Calculated change in volume per atom and distance to the site's neighbours for point defects in crystals that contain calcium

The values of change in volume per atom and distance to the site's neighbours shown here for 11 point defects in crystals that contain calcium were obtained from calculations with PBEsol, run in GPAW.

```json
[
  {"crystal": "CaMgFeH6", "crystal structure": "F-43m", "defect": "Al-doped, cell of 36 atoms", "change in volume (%)": 3.172, "mean distance to neighbours (Å)": 1.73},
  {"crystal": "CaFe2As2", "crystal structure": "I4/mmm", "defect": "25% Mn", "change in volume (%)": 0.948, "mean distance to neighbours (Å)": 2.32},
  {"crystal": "CaCd3O4", "crystal structure": "P4/mmm", "defect": "16.7% Sb", "change in volume (%)": 4.678, "mean distance to neighbours (Å)": 2.37},
  {"crystal": "CaMnSi", "crystal structure": "P4/nmm", "defect": "12.5% Al", "change in volume (%)": 1.431, "mean distance to neighbours (Å)": 2.47},
  {"crystal": "Ca2CdHgS4", "crystal structure": "P3m1", "defect": "25% P", "change in volume (%)": 0.909, "mean distance to neighbours (Å)": 2.69},
  {"crystal": "CaPbS2", "crystal structure": "R-3m", "defect": "Cu-doped, cell of 28 atoms", "change in volume (%)": -1.836, "mean distance to neighbours (Å)": 2.74},
  {"crystal": "Ca2AsCl", "crystal structure": "P3m1", "defect": "Ag-doped, +1.5% biaxial strain in the (0001) plane, cell of 36 atoms", "change in volume (%)": 0.833, "mean distance to neighbours (Å)": 2.85},
  {"crystal": "CaIn2", "crystal structure": "P6_3/mmc", "defect": "6.25% Ga, −2.4% biaxial strain in the (0001) plane", "change in volume (%)": -0.656, "mean distance to neighbours (Å)": 2.93},
  {"crystal": "CaB6", "crystal structure": "Pm-3m", "defect": "Na-doped, cell of 28 atoms", "change in volume (%)": 0.286, "mean distance to neighbours (Å)": 3.04},
  {"crystal": "Ca2Br3Cl", "crystal structure": "Pm", "defect": "Bi-doped, cell of 24 atoms", "change in volume (%)": 0.920, "mean distance to neighbours (Å)": 3.05},
  {"crystal": "CaTl", "crystal structure": "CsCl type", "defect": "12.5% Hf", "change in volume (%)": -3.193, "mean distance to neighbours (Å)": 3.12}
]
```

On the whole, distance to the site's neighbours and change in volume per atom move in opposite directions here: where the distance to the site's neighbours is larger, the change in volume per atom is mostly smaller. A departure from this pattern is seen for Bi-doped Ca2Br3Cl and Cu-doped CaPbS2. Their distances to the site's neighbours are 3.05 Å and 2.74 Å, so Bi-doped Ca2Br3Cl has the larger distance to the site's neighbours, but the changes in volume per atom are 0.920 % and -1.836 %, so the change in volume per atom of Bi-doped Ca2Br3Cl is larger.